**Niobium-doped crystals: substitution energy, distance to the site's neighbours and change in volume per atom**

This table collects calculated substitution energy, distance to the site's neighbours and change in volume per atom for 15 niobium-doped crystals, obtained with PBEsol as implemented in VASP 6.6.1.

```
crystal    crystal structure                                                               defect  substitution energy (eV)  mean distance to neighbours (Å)  change in volume (%)
ScIr2            cubic Laves                                           Nb-doped, cell of 24 atoms                     1.704                           3.0391                -0.464
Hf3C2N                  Immm                                           Nb-doped, cell of 30 atoms                     1.069                           2.2663                -0.657
ZnCu               CsCl type                                           Nb-doped, cell of 32 atoms                     1.590                           2.6047                 1.947
TaCo6W                P4/mmm                                           Nb-doped, cell of 32 atoms                    -0.451                           2.5297                 0.345
Sr2ZrTiO6               I4/m                                           Nb-doped, cell of 40 atoms                     1.936                           1.9987                -0.721
TaSiC2                  P3m1                                           Nb-doped, cell of 48 atoms                     0.131                           2.0777                -0.011
HfWO4                   Cmmm                                           Nb-doped, cell of 24 atoms                    -2.863                           2.0614                 0.464
WMoO6                   P4cc                                           Nb-doped, cell of 32 atoms                     0.075                           1.9264                 4.560
ZrTa4C5                 R-3m                                           Nb-doped, cell of 40 atoms                     0.782                           2.2605                -0.688
W2MoSi6                 C222                                           Nb-doped, cell of 36 atoms                    -0.346                           2.6267                 0.604
Ta2O5                   Cmmm                                           Nb-doped, cell of 28 atoms                     0.549                           1.9935                -0.081
SiC                   P6_3mc                                           Nb-doped, cell of 32 atoms                     3.379                           2.0416                 2.455
TiSi                    Cmmm  Nb-doped, +1.2% biaxial strain in the (100) plane, cell of 32 atoms                     0.396                           2.7565                 0.074
OsSb2                   Pnnm                                           Nb-doped, cell of 24 atoms                     0.681                           2.7319                 1.903
Cu2ZnSnS4                I-4                                           Nb-doped, cell of 32 atoms                    -0.456                           2.3466                -0.800
```

No clear connection between change in volume per atom and substitution energy appears in these data. Averaged over the 4 crystals that contain tungsten, the substitution energy is -0.896 eV, compared with 1.069 eV for the rest.

All defects here carry no charge. Their energies refer to atoms exchanged with the pure elements.